**Energy above the bulk, minimum direct gap and mean nearest-neighbour distance for a set of sheets that contain germanium**

The table lists the energy above the bulk, minimum direct gap and mean nearest-neighbour distance of 11 sheets that contain germanium. All values were calculated with PBE+D3(BJ) in GPAW.

```
crystal              form  energy above the bulk (J/m²)  minimum direct gap (eV)  mean nearest-neighbour distance (Å)
Ge2CO2           4 layers                         0.384                      1.5                               1.8544
GeS2             2 layers                         0.321                      1.5                               2.2527
SiGeP2       single layer                         0.421                      1.8                               2.3035
Si3Ge3As2P4  single layer                         0.420                      1.8                               2.3225
SiGe5P6      single layer                         0.467                      1.8                               2.3341
GeP              3 layers                         0.561                      0.8                               2.3625
GeSnSe2S2        3 layers                         0.371                      0.4                               2.5245
ZnGeBr6      single layer                         0.204                      1.5                               2.5267
GeSnSe4          3 layers                         0.385                      0.3                               2.6149
CdGeI4       single layer                         0.216                      2.5                               3.0039
GeSnBi4Te8   single layer                         0.479                      0.5                               3.0172
```

The energy above the bulk ranges from 0.204 J/m² for ZnGeBr6 to 0.561 J/m² for GeP. Knowing the energy above the bulk does not help to predict the minimum direct gap in this set. Ge2CO2 and GeSnSe4 are close in energy above the bulk (0.384 J/m² and 0.385 J/m²). They are far apart in minimum direct gap (1.5 eV and 0.3 eV). Among the crystals, 4 contain phosphorus. On average, their energy above the bulk is 0.467 J/m². The remaining crystals average 0.337 J/m².